The table lists the maximum atomic spin moment and maximum atomic orbital moment of 8 point defects in crystals that contain manganese. All values were calculated with PBEsol+SOC in VASP. The crystal structures were relaxed with r2SCAN before these calculations.

| crystal | crystal structure | defect | max. spin moment of an atom (μB) | max. orbital moment of an atom (μB) |
|---|---|---|---|---|
| MgMnTeO6 | P312 | Mn interstitial, cell of 28 atoms | 2.57 | 0.021 |
| MnCN2 | R-3m | P-doped, cell of 32 atoms | 4.33 | 0.002 |
| MnGa2Se4 | I-4 | 25% Ge | 4.12 | 0.023 |
| MnB2 | P6/mmm | Mg-doped, cell of 24 atoms | 2.66 | 0.008 |
| MnNiF6 | R-3 | Sn-doped, cell of 32 atoms | 2.78 | 0.165 |
| MnRu2Sb | Heusler | Co-doped, cell of 32 atoms | 3.45 | 0.148 |
| Mn3WO6 | R-3 | Mo-doped, cell of 40 atoms | 4.37 | 0.036 |
| Mn2O3 | Ia-3 | O vacancy, cell of 39 atoms | 3.86 | 0.020 |

Of all the crystals, Sn-doped MnNiF6 has the largest maximum atomic orbital moment (0.165 μB). P-doped MnCN2 has the smallest maximum atomic orbital moment (0.002 μB). We see no clear link between the maximum atomic spin moment and the maximum atomic orbital moment here.